We look at 12 films with (11-20) faces that contain arsenic in this table. The columns hold the electron affinity and minimum direct gap. Every value was calculated with Quantum ESPRESSO using PBE.

\begin{tabular}{lrrrr}
\hline
crystal & crystal structure & film & electron affinity (eV) & minimum direct gap (eV) \\
\hline
GaInAsP(11-20) & P3m1 & 8.3 Å & 3.9 & 1.374 \\
In3AsP2(11-20) & P3m1 & 4.3 Å & 3.6 & 1.720 \\
CdHgAsI(11-20) & R3m & 9.2 Å & 4.1 & 1.164 \\
Ga2BiAs(11-20) & P3m1 & 6.5 Å & 4.3 & 0.704 \\
Al3GaAs3P(11-20) & R3m & 4.0 Å & 3.7 & 2.046 \\
In3As2P(11-20) & P3m1 & 8.6 Å & 4.1 & 0.924 \\
AlGa4As5(11-20) & R3m & 8.1 Å & 3.9 & 1.251 \\
GaInAs2(11-20) & R3m & 6.3 Å & 4.5 & 0.748 \\
Al3Ga2Sb4As(11-20) & R3m & 8.7 Å & 4.0 & 1.102 \\
Al5Ga5Sb4As6(11-20) & – & 10 Å, Sb at the surface & 4.2 & 0.581 \\
Ga5Sb3As2(11-20) & R3m & 4.3 Å & 3.9 & 1.404 \\
InBBiAs(11-20) & R3m & 4.1 Å & 4.0 & 1.017 \\
\hline
\end{tabular}

The minimum direct gap and the electron affinity tend to move in opposite directions in this table. A crystal with a larger minimum direct gap will most often have a smaller electron affinity. A few may break the pattern. Not every pair follows the trend. For CdHgAsI(11-20) the minimum direct gap is 1.164 eV and the electron affinity is 4.1 eV. For InBBiAs(11-20) they are 1.017 eV and 4.0 eV. So CdHgAsI(11-20) has the larger minimum direct gap, but its electron affinity is larger.

In this table, 4 crystals contain phosphorus. Their mean minimum direct gap is 1.516 eV. The remaining crystals average 0.996 eV. Which crystal has the largest minimum direct gap? It is Al3GaAs3P(11-20), at 2.046 eV. The smallest belongs to Al5Ga5Sb4As6(11-20), at 0.581 eV.